Below are 7 crystals that contain calcium with their volume per atom and formation energy. The values come from calculations with PBE+U, run in VASP 6.6.1. The column for mean atomic mass follows directly from each formula.

| crystal | structure | mean atomic mass (u) | volume per atom (Å³) | formation energy (eV/atom) |
|---|---|---|---|---|
| CaV2O4 | Pnma | 29.42 | 11.11 | -2.810 |
| SrCaV2O6 | Cmcm | 32.56 | 11.62 | -2.912 |
| Ca7NiIr2O12 | R32 | 41.62 | 12.73 | -2.546 |
| CaLiCrF6 | P-31c | 23.67 | 12.78 | -3.524 |
| CaLaCr3O7 | P2_1 | 37.25 | 13.12 | -2.698 |
| Ca2VSi2O8 | P4bm | 24.25 | 13.47 | -3.136 |
| Ca4Fe6WO16 | Fmm2 | 34.64 | 17.57 | -2.247 |

The largest value of the formation energy is -2.247 eV/atom, for Ca4Fe6WO16. The smallest is -3.524 eV/atom, for CaLiCrF6. The formation energy and the mean atomic mass tend to rise together. A higher formation energy mostly goes with a higher mean atomic mass. Compare CaV2O4 and SrCaV2O6. CaV2O4 has a higher formation energy, -2.810 eV/atom against -2.912 eV/atom. Yet its mean atomic mass is lower, 29.42 u against 32.56 u.